**Crystals that contain platinum: electron mean free path at 300 K and density of states near the Fermi level**

We calculate the electron mean free path at 300 K and density of states near the Fermi level of 14 crystals that contain platinum with r2SCAN, using the unnamed code, and collect the results in the table below.

<table>
<tr><th>crystal</th><th>electron mean free path at 300 K (nm)</th><th>DOS within 0.2 eV of the Fermi level (states/eV per atom)</th></tr>
<tr><td>In3Pt2 (P-3m1)</td><td>21</td><td>0.21</td></tr>
<tr><td>Pt2Ge (I4/mmm)</td><td>24</td><td>0.25</td></tr>
<tr><td>Ag3Pt (P6_3/mmc)</td><td>42</td><td>0.27</td></tr>
<tr><td>YPt6B2 (P6/mmm)</td><td>18</td><td>0.27</td></tr>
<tr><td>LiPt2 (cubic Laves)</td><td>9</td><td>0.35</td></tr>
<tr><td>TiPtSiGe (Pmn2_1)</td><td>5</td><td>0.36</td></tr>
<tr><td>TiCu4Pt (F-43m)</td><td>15</td><td>0.38</td></tr>
<tr><td>CuPt3 (Cmmm)</td><td>11</td><td>0.78</td></tr>
<tr><td>PtRu (P4/nmm)</td><td>8</td><td>0.82</td></tr>
<tr><td>CuPtMo6 (Pm-3)</td><td>3</td><td>0.82</td></tr>
<tr><td>ZnPt3 (Cu3Au type)</td><td>5</td><td>0.84</td></tr>
<tr><td>Pt7Sb (Fm-3m)</td><td>2</td><td>1.03</td></tr>
<tr><td>PtRh (P4/nmm)</td><td>6</td><td>1.57</td></tr>
<tr><td>Pd5Pt3 (R-3m)</td><td>6</td><td>1.91</td></tr>
</table>

A longer electron mean free path at 300 K largely goes together with a lower density of states near the Fermi level, though not for every pair of crystals. PtRu departs from this trend: its electron mean free path at 300 K is longer than that of TiPtSiGe (8 nm against 5 nm), yet its density of states near the Fermi level is higher (0.82 states/eV per atom against 0.36 states/eV per atom). The comparison of PtRh with CuPtMo6 yields another exception. Here PtRh shows the longer electron mean free path at 300 K, 6 nm against 3 nm, and nonetheless its density of states near the Fermi level is higher, 1.57 states/eV per atom against 0.82 states/eV per atom. Pd5Pt3 has the highest density of states near the Fermi level in the table (1.91 states/eV per atom), and In3Pt2 has the lowest density of states near the Fermi level (0.21 states/eV per atom).